The table lists the density and mean nearest-neighbour distance of 18 crystals of space group P2/m, calculated with PBEsol in CP2K. The mean atomic mass follows from the formula of each crystal and therefore does not depend on the calculations.

| crystal | mean atomic mass (u) | density (g/cm³) | mean nearest-neighbour distance (Å) |
|---|---|---|---|
| TaNbS5 | 62 | 4.07 | 2.2992 |
| Na3Cr3GeO8 | 28 | 4.33 | 2.0441 |
| YSc2AlN4 | 33 | 4.73 | 2.2186 |
| Na3Co3GeO8 | 30 | 4.83 | 2.0027 |
| TaNbO5 | 51 | 4.88 | 1.8531 |
| CoNiRu2Si8 | 45 | 5.43 | 2.3226 |
| TaNbSe5 | 96 | 5.63 | 2.4450 |
| ZrTi7N8 | 34 | 5.76 | 2.1051 |
| ZrCrAgSe4 | 81 | 5.98 | 2.6147 |
| CsLuSeS | 105 | 6.04 | 2.9176 |
| Ge3SnO8 | 39 | 6.15 | 1.9337 |
| NbVMo2Se8 | 81 | 6.87 | 2.5022 |
| Al5Cu2Ru3 | 57 | 7.11 | 2.5506 |
| Ni5Si3Ge2 | 52 | 7.14 | 2.4067 |
| SnPbTeSe | 133 | 7.16 | 3.0997 |
| Hf2SiGeO8 | 49 | 7.65 | 1.9020 |
| AuBiTe4 | 153 | 8.28 | 2.8866 |
| CoNiAu2Sn4 | 123 | 10.36 | 2.6367 |

The mean nearest-neighbour distance ranges from 1.8531 Å for TaNbO5 to 3.0997 Å for SnPbTeSe. There is a general tendency for the mean nearest-neighbour distance to be larger where the mean atomic mass is higher. TaNbO5 and YSc2AlN4 run against this tendency. Although the mean atomic mass of TaNbO5 is higher, 51 u as against 33 u, its mean nearest-neighbour distance (1.8531 Å) is smaller than that of YSc2AlN4 (2.2186 Å).